### Defect formation energy, maximum gap near the Fermi level and maximum shift of a host atom of point defects in crystals that contain indium

For 9 point defects in crystals that contain indium, we calculated defect formation energy, maximum gap near the Fermi level and maximum shift of a host atom with PBE in VASP. The results are in the table.

| crystal | crystal structure | defect | defect formation energy (eV) | max. gap near the Fermi level (eV) | max. shift of a host atom (Å) |
|---|---|---|---|---|---|
| InCuO2 | R-3m | Cu-on-In antisite, −2% biaxial strain in the (0001) plane, cell of 28 atoms | 2.6 | 0.20 | 0.08 |
| InP | zinc blende | F interstitial, cell of 33 atoms | -1.9 | 0.51 | 0.13 |
| Sc2GaInN4 | Cmmm | Ga vacancy, cell of 31 atoms | 4.4 | 0.86 | 0.22 |
| InAlN2 | R3m | In interstitial, cell of 29 atoms | 6.8 | 0.92 | 1.56 |
| Al2In3P5 | R3m | O interstitial, cell of 31 atoms | -2.3 | 1.21 | 0.42 |
| AlGaIn2O6 | P-6m2 | Al-on-In antisite, cell of 30 atoms | -2.9 | 1.54 | 0.20 |
| KInP2S7 | C2 | S vacancy (site 2 of 4), cell of 32 atoms | 0.9 | 1.79 | 0.91 |
| TaInO4 | P2/c | O vacancy (next to 1 Ta), cell of 23 atoms | 4.6 | 1.96 | 0.61 |
| Al3Ga2InN6 | Cm | Al-on-Ga antisite (site 2 of 2), cell of 36 atoms | -1.9 | 2.08 | 0.06 |

Sorted by maximum gap near the Fermi level, the crystals show no clear pattern in maximum shift of a host atom. Of all crystals here, the Al-on-Ga antisite in Al3Ga2InN6 has the largest maximum gap near the Fermi level (2.08 eV) and the Cu-on-In antisite in InCuO2 the smallest maximum gap near the Fermi level (0.20 eV).

Defect energies are for neutral defects, with atoms exchanged with the pure elements.